# Volume per atom and degree of spin polarisation near the Fermi level of crystals that contain cobalt

Using VASP 6.6.1 with optB88-vdW, we calculated the volume per atom and degree of spin polarisation near the Fermi level of 6 crystals that contain cobalt. The table summarises these values.

| crystal | structure | volume per atom (Å³) | degree of spin polarisation (%) |
|---|---|---|---|
| MgCo3O4 | P4/mmm | 9.3 | 72.7 |
| Sr2MnCoO6 | Fm-3m | 11.1 | 12.7 |
| Fe2CoNi | P4/mmm | 11.2 | 52.7 |
| FeCo | R-3m | 11.2 | 46.6 |
| FeCo4Ni | P3m1 | 10.9 | 59.3 |
| Al2CoPt | Heusler | 13.3 | 5.8 |

The degree of spin polarisation near the Fermi level ranges from 5.8 % for Al2CoPt up to 72.7 % for MgCo3O4. There is a general tendency for the volume per atom to be smaller in crystals whose degree of spin polarisation near the Fermi level is higher.

Not every pair follows this. Although Fe2CoNi has a higher degree of spin polarisation near the Fermi level than Sr2MnCoO6 (52.7 % against 12.7 %), its volume per atom is larger (11.2 Å³ against 11.1 Å³). For the 3 crystals that contain iron, the mean degree of spin polarisation near the Fermi level comes to 52.9 %. The remaining crystals average 30.4 %.